## Calculated Poisson's ratio and minimum direct gap for crystals of space group Fm-3m that contain oxygen

This log entry collects the Poisson's ratio and minimum direct gap of 16 crystals of space group Fm-3m that contain oxygen, calculated at the PBEsol level in the unnamed plane-wave code.

```
crystal    Poisson's ratio  minimum direct gap (eV)
K2TaVO6             0.2544                    0.693
K2TaBiO6            0.2273                    0.693
Sr2SiGeO6           0.2120                    1.354
LiRePb2O6           0.3284                    1.508
SrCaSn2O6           0.2597                    1.536
Ca2LiReO6           0.2731                    1.758
BaSrTi2O6           0.2359                    1.833
Sr2LiReO6           0.2619                    1.864
BaTi2PbO6           0.2569                    1.919
Ba2LiReO6           0.2795                    2.017
TaAlPb2O6           0.2788                    2.616
Sr2ScNbO6           0.2526                    2.772
BaZr2PbO6           0.2708                    3.051
Ca2TaAlO6           0.2559                    3.592
Ba2TaGaO6           0.2718                    3.989
Sr2HfSiO6           0.2463                    4.292
```

Plotted against each other, minimum direct gap and Poisson's ratio scatter without a clear trend in this set. The series Ca2LiReO6 1.758 eV, Sr2LiReO6 1.864 eV, Ba2LiReO6 2.017 eV changes one element down a group, and the minimum direct gap increases at each step. With almost equal minimum direct gap, 1.508 eV for LiRePb2O6 and 1.536 eV for SrCaSn2O6, the two still end up far apart in Poisson's ratio, at 0.3284 and 0.2597.